**Density of states near the Fermi level, density and minimum optical phonon frequency computed for crystals of space group I4/mmm**

The following table gives calculated density of states near the Fermi level, density and minimum optical phonon frequency for 16 crystals of space group I4/mmm. The calculations used PBEsol and were carried out with the unnamed code.

```
crystal     DOS within 0.2 eV of the Fermi level (states/eV per atom)  density (g/cm³)  min. optical phonon at Γ (cm⁻¹)
Li2BC2                                                           0.26              1.7                            228.7
Al3Mo                                                            0.76              4.9                            197.8
TiAl2Mo                                                          0.59              5.4                            197.2
KNi2Se2                                                          1.08              5.4                             50.8
Ti2NbN3                                                          0.42              6.6                            166.5
Al2FeNi5                                                         0.84              7.6                            110.0
SrVPb2                                                           0.95              8.2                            -54.0
HgPb2Te2Se                                                       0.22              8.6                            -52.1
Al3W2                                                            0.49              9.8                            113.2
TiTaGe                                                           0.55             10.0                            116.0
HfMo3N4                                                          0.64             10.6                           -304.7
AlCu5Au2                                                         0.29             11.7                             62.9
ThRu2Pb2                                                         0.55             12.6                            -27.9
ThPt2Si2                                                         0.50             12.8                             42.8
Nb2W3                                                            0.51             15.0                            105.0
TaW5Mo2                                                          0.45             17.0                            123.8
```

These data do not suggest a clear dependence of the density of states near the Fermi level on the density. KNi2Se2 shows the highest density of states near the Fermi level in the set, 1.08 states/eV per atom, while HgPb2Te2Se shows the lowest, 0.22 states/eV per atom.

Negative entries in the phonon frequency table stand for imaginary frequencies. Where these occur, the structure is not stable in this form.